The table holds the substitution energy, distance to the site's neighbours and change in volume per atom of 8 phosphorus-doped crystals. All values are my own calculations with PBE, run in VASP.

| crystal | crystal structure | defect | substitution energy (eV) | mean distance to neighbours (Å) | change in volume (%) |
|---|---|---|---|---|---|
| GeSn3O8 | Pmmm | P-doped, cell of 24 atoms | 5.4 | 2.40 | 6.56 |
| TaNbC2 | P-6m2 | P-doped, cell of 32 atoms | 1.4 | 2.36 | 2.74 |
| TiAl3C3 | P6_3/mmc | P-doped, cell of 42 atoms | -0.1 | 2.36 | 2.56 |
| WSiC2 | P6_3mc | P-doped, cell of 32 atoms | -0.5 | 2.36 | 2.40 |
| SiC | P6_3mc | P-doped, −1% biaxial strain in the (0001) plane, cell of 32 atoms | 3.2 | 2.16 | 1.75 |
| Mg2SeS | F-43m | P-doped, cell of 32 atoms | 3.3 | 2.55 | 0.63 |
| ZnSe | wurtzite | P-doped, +2% biaxial strain in the (0001) plane, cell of 36 atoms | 1.9 | 2.35 | -0.33 |
| HgSe | P3_221 | P-doped, cell of 24 atoms | 1.5 | 2.45 | -5.32 |

The distance to the site's neighbours and the substitution energy appear unrelated here. In this set the distance to the site's neighbours is smallest for P-doped SiC (2.16 Å) and largest for P-doped Mg2SeS (2.55 Å).

These are neutral defects. Any atoms added or removed are exchanged with the pure elements.